# Crystals that contain phosphorus: calculated formation energies

Listed below are 16 crystals that contain phosphorus together with their formation energies, as calculated with PET-MAD-S 1.6 in UPET 0.3.1. The mean atomic mass is not a result of the calculations. It follows directly from the chemical formula.

```
crystal,structure,formation energy (eV/atom),mean atomic mass (u)
Al4SbAsP2,Amm2,-0.526,45.8
NaSrP,P-62m,-1.009,47.2
In3AsP2,P3m1,-0.372,80.2
Al2Ga4P3N3,Pm,-0.555,39.0
AlGa7As5P3,Pm,-0.488,61.4
Mg2PbP2,P-4m2,-0.347,63.6
LaP,rock salt,-1.820,84.9
GaInSbP,R3m,-0.176,84.3
Al3InSb2P2,Pmm2,-0.366,62.7
Ta2Nb3P5,P-6m2,-1.078,79.5
Ga2InSbAsP,Pmn2_1,-0.323,80.3
Ta2Nb2AsP3,C2,-0.966,89.4
Ga3PN2,P3m1,-0.395,44.7
GaIn2As2P,Imm2,-0.382,80.0
Ga5Sb4P,I-4,-0.268,86.7
Al6As5P,P31m,-0.625,47.3
```

The formation energy is highest for GaInSbP (−0.176 eV/atom) and lowest for LaP (−1.820 eV/atom). Knowing the formation energy of a crystal here tells us little about its mean atomic mass, since the two do not appear to be related in any clear way. For the 7 crystals that contain gallium, the formation energy averages −0.370 eV/atom. The other crystals in the table average −0.790 eV/atom.